### Maximum atomic spin moments for crystals of three elements

This table holds calculated maximum atomic spin moments of 11 crystals of three elements. Method: r2SCAN, program: VASP 6.6.1. Before these calculations, each structure was relaxed with PBE+U. The mean atomic mass is not a calculated result. It follows from the formula.

| crystal | max. spin moment of an atom (μB) | mean atomic mass (u) |
|---|---|---|
| VHg2O4 (spinel) | 0.00 | 73.73 |
| Lu3CrO6 (Cmc2_1) | 2.83 | 67.29 |
| CoAg5O4 (Pmn2_1) | 2.85 | 66.23 |
| CsVO2 (Cmce) | 1.84 | 53.96 |
| MnSb2O5 (Cmc2_1) | 4.41 | 47.31 |
| Mn2Cd3O7 (I4/mmm) | 2.75 | 46.59 |
| TlNi5F12 (Cmmm) | 1.76 | 40.32 |
| VSbO4 (I4_1md) | 1.84 | 39.45 |
| V2Zn4O9 (P-3c1) | 0.00 | 33.83 |
| V4AgO10 (Cm) | 0.74 | 31.44 |
| Cr2SeO6 (P4_2/mnm) | 2.75 | 31.00 |

Among the 5 crystals that contain vanadium, the mean maximum atomic spin moment is 0.88 μB. Among the others it is 2.89 μB. Here the maximum atomic spin moment says little about the mean atomic mass.